I ran LDA calculations in VASP 6.6.1 for 10 crystals of space group I-42m, and the table collects the resulting minimum direct gap and density.

```
crystal     minimum direct gap (eV)  density (g/cm³)
Zn2GeS4                       2.317             3.95
NiSi3P4                       0.478             3.25
ZnCu2SiSe4                    0.427             5.50
AlGa6InAs8                    0.525             5.29
TiCu4S4                       1.741             4.89
Si7Sn                         0.501             3.08
NaAg2AsS4                     0.937             4.15
Rb3TaO8                       3.483             5.09
ZrZnCu2S4                     1.069             4.54
ZnCu2SiTe4                    0.267             5.98
```

There is no obvious pattern connecting the minimum direct gap with the density in this set. The highest density in the table belongs to ZnCu2SiTe4, at 5.98 g/cm³, and the lowest to Si7Sn, at 3.08 g/cm³.